For this part of the report, 15 point defects in crystals that contain molybdenum were calculated with PBEsol in GPAW, and their gap between filled and empty levels and maximum atomic spin moment are given in the table.

| crystal | crystal structure | defect | gap between filled and empty levels (eV) | max. spin moment of an atom (μB) |
|---|---|---|---|---|
| Rb2AgMoCl6 | Fm-3m | Se-doped, cell of 30 atoms | 0.00 | 2.29 |
| MoSeS | – | Mo-on-Se antisite, sheet, cell of 36 atoms | 0.20 | 1.52 |
| WMo2Se6 | – | Mo-on-Se antisite (next to 2 Mo and 1 W), sheet, cell of 27 atoms | 0.15 | 1.49 |
| Mo2TeSeS2 | – | 8.33% Fe, sheet | 0.17 | 1.15 |
| W2MoSi6 | C222 | Mn-doped, cell of 36 atoms | 0.00 | 1.04 |
| MoPO5 | P4/n | Sn-doped, cell of 28 atoms | 0.00 | 0.58 |
| W2MoSe3S3 | – | Cl-doped, sheet, cell of 27 atoms | 0.09 | 0.32 |
| MoO3 | – | 4.17% P, sheet | 0.63 | 0.28 |
| W3MoO12 | P4 | W vacancy (site 3 of 3), cell of 31 atoms | 0.09 | 0.23 |
| WMoO6 | P4mm | 16.7% N | 0.00 | 0.23 |
| WMoS4 | – | 16.7% In, sheet | 0.06 | 0.20 |
| Rb2MoO4 | C2/m | V-doped, cell of 28 atoms | 0.03 | 0.20 |
| CsMo3S3 | P6_3/m | Sb-doped, cell of 28 atoms | 0.10 | 0.18 |
| MoS2 | – | 7.14% Sb, sheet | 0.00 | 0.11 |
| Mo4Te4SeS3 | – | Ta-doped, sheet, cell of 48 atoms | 0.07 | 0.11 |

The gap between filled and empty levels and the maximum atomic spin moment did not appear to be related in any clear way.